Crystals that contain arsenic: calculated band gaps

For 12 crystals that contain arsenic I computed band gaps at the revTPSS level in VASP 6.6.1. The table gives the values. The crystal structures were relaxed beforehand with PBEsol. The mean atomic mass is given by the formula and was not part of the calculations.

```
crystal     structure  mean atomic mass (u)  band gap (eV)
OsPbAsP          P3m1                125.83           0.00
In4SbAs2P         R3m                 95.23           0.00
SrCd2As2        P-3m1                 92.46           0.36
Cs2CuAsBr6     P4/mmm                 88.37           0.00
NbMoAs2          Pmm2                 84.67           0.00
YAs         rock salt                 81.91           0.00
Ga3SbAs2         Imm2                 80.13           0.27
AlGaInAs3        P3m1                 72.72           0.33
AlIn2AsP2        P3m1                 65.58           0.83
Rb2AgAsO4      P2_1/m                 52.22           1.59
Al3B2As5          R3m                 47.72           0.52
Al5As4P           R3m                 46.56           1.39
```

- Among the entries, 4 crystals contain aluminium. Their mean band gap comes to 0.77 eV, while the remaining crystals give 0.28 eV.
- The mean atomic mass and the band gap tend to move in opposite directions: a higher mean atomic mass usually comes with a smaller band gap.
- This does not hold for SrCd2As2 and YAs. Although SrCd2As2 has the higher mean atomic mass (92.46 u against 81.91 u), its band gap of 0.36 eV is larger than that of YAs, 0.00 eV.

The results do not establish that all of these crystals can be made. Some of them are only known on paper.